We computed the mean nearest-neighbour distance and effective electron mass of 15 crystals that contain oxygen at the LDA level in VASP, and the table gathers the values. We include the mean atomic mass for reference. It is obtained from the formula, not computed.

| crystal | structure | mean nearest-neighbour distance (Å) | electron mass (mₑ) | mean atomic mass (u) |
|---|---|---|---|---|
| NbVIn2O8 | P2 | 1.8857 | 2.1 | 41.8 |
| Mg8S3O5 | C2 | 2.0435 | 0.3 | 23.2 |
| Ge2SnO6 | C222 | 1.7466 | 0.4 | 40.0 |
| Ta2O5 | Pbam | 1.8572 | 0.7 | 63.1 |
| LuSc2AlO6 | R3 | 1.9647 | 3.4 | 38.8 |
| ScAl2BiO6 | P4/mmm | 1.9632 | 0.6 | 40.4 |
| MgGe2O4 | Imma | 1.9153 | 0.5 | 33.4 |
| TiMn2SnO6 | R3 | 1.9749 | 1.4 | 37.2 |
| Sr2ZrTiO6 | P4/mmm | 2.1238 | 0.6 | 41.0 |
| Sr2HfTiO6 | P4/mmm | 2.1204 | 0.6 | 49.8 |
| LaNbPb2O6 | Pmm2 | 2.0676 | 0.4 | 74.2 |
| ScZnAlO4 | Imma | 1.9411 | 0.4 | 28.8 |
| HfWO5 | I4mm | 1.8591 | 0.4 | 63.2 |
| Sr3Mo2O9 | R-3c | 2.0287 | 3.2 | 42.8 |
| Sb2IBrO2 | P4mm | 2.5497 | 0.3 | 80.4 |

We find no clear relation between the mean nearest-neighbour distance and the effective electron mass in this table. Mg8S3O5 (2.0435 Å) and Sr3Mo2O9 (2.0287 Å) match closely in mean nearest-neighbour distance. Their effective electron mass, however, is 0.3 mₑ and 3.2 mₑ, respectively.